### Calculated mean nearest-neighbour distance, density and band gap of crystals of space group P3m1 that contain iodine

For 13 crystals of space group P3m1 that contain iodine, the table gives the mean nearest-neighbour distance, density and band gap as calculated with r2SCAN+rVV10 in VASP. The mean atomic mass is not computed but derived from the chemical formula.

| crystal | mean atomic mass (u) | mean nearest-neighbour distance (Å) | density (g/cm³) | band gap (eV) |
|---|---|---|---|---|
| SnPI | 92.2 | 2.766 | 5.20 | 0.28 |
| Ag2PbBiI | 151.8 | 2.932 | 8.19 | 0.42 |
| Ag2PbSbI | 134.3 | 2.863 | 7.50 | 0.62 |
| Ag2PbAsI | 125.0 | 2.743 | 7.57 | 0.74 |
| PTeI | 95.2 | 2.790 | 5.30 | 0.91 |
| Ag2PbPI | 116.2 | 2.671 | 7.32 | 0.92 |
| SbTeI | 125.4 | 3.059 | 5.70 | 1.01 |
| AsTeI | 109.8 | 2.882 | 5.70 | 1.16 |
| BiTeI | 154.5 | 3.120 | 6.65 | 1.48 |
| HfPI | 112.1 | 2.681 | 6.80 | 1.97 |
| PbI2 | 153.7 | 3.241 | 5.98 | 2.60 |
| PbIBr | 138.0 | 3.105 | 5.95 | 2.76 |
| Mg2IBr3 | 69.2 | 2.722 | 4.05 | 3.70 |

In the table, the largest mean nearest-neighbour distance belongs to PbI2 (3.241 Å) and the smallest mean nearest-neighbour distance to Ag2PbPI (2.671 Å). In general, the mean atomic mass is higher for crystals whose mean nearest-neighbour distance is larger. One exception is SnPI, whose mean nearest-neighbour distance (2.766 Å) is larger than that of Ag2PbPI (2.671 Å) while its mean atomic mass (92.2 u) is lower than that of Ag2PbPI (116.2 u). Going down the group in Ag2PbPI 2.671 Å, Ag2PbAsI 2.743 Å, Ag2PbSbI 2.863 Å, Ag2PbBiI 2.932 Å, with only one element replaced, the mean nearest-neighbour distance increases throughout. A pair with similar mean nearest-neighbour distance but clearly different mean atomic mass is Ag2PbAsI (2.743 Å, 125.0 u) and Mg2IBr3 (2.722 Å, 69.2 u).